The table lists band gaps for 13 crystals that contain sulfur, calculated with LDA in SIESTA 5.4.2. All crystal structures had been relaxed with r2SCAN before these calculations. The mean atomic mass follows directly from each formula and is not an output of the calculations.

\begin{tabular}{lrrr}
\hline
crystal & structure & mean atomic mass (u) & band gap (eV) \\
\hline
Cd3Se2S & P3m1 & 88 & 0.498 \\
Zr2HfPb3S9 & P3m1 & 85 & 0.540 \\
GaCuHg2S4 & Ama2 & 83 & 0.000 \\
GeSnSeS & R3m & 76 & 0.334 \\
GaInS2 & I4/mcm & 62 & 0.000 \\
Mg3HgSe2S2 & P3m1 & 62 & 1.189 \\
Ga2InAgS4 & I4/m & 61 & 0.196 \\
Zn2SeS & Cm & 60 & 1.668 \\
Zr4HfS10 & Immm & 58 & 0.000 \\
CuAsS & Pnma & 57 & 0.000 \\
AlIn3S6 & R3 & 56 & 0.664 \\
ZrS2 & Fd-3m & 52 & 0.315 \\
ZnS & P6\_3mc & 49 & 2.220 \\
\hline
\end{tabular}

The 3 crystals that contain gallium have a mean band gap of 0.065 eV, the others one of 0.743 eV. No pattern connecting band gap and mean atomic mass emerges from this table.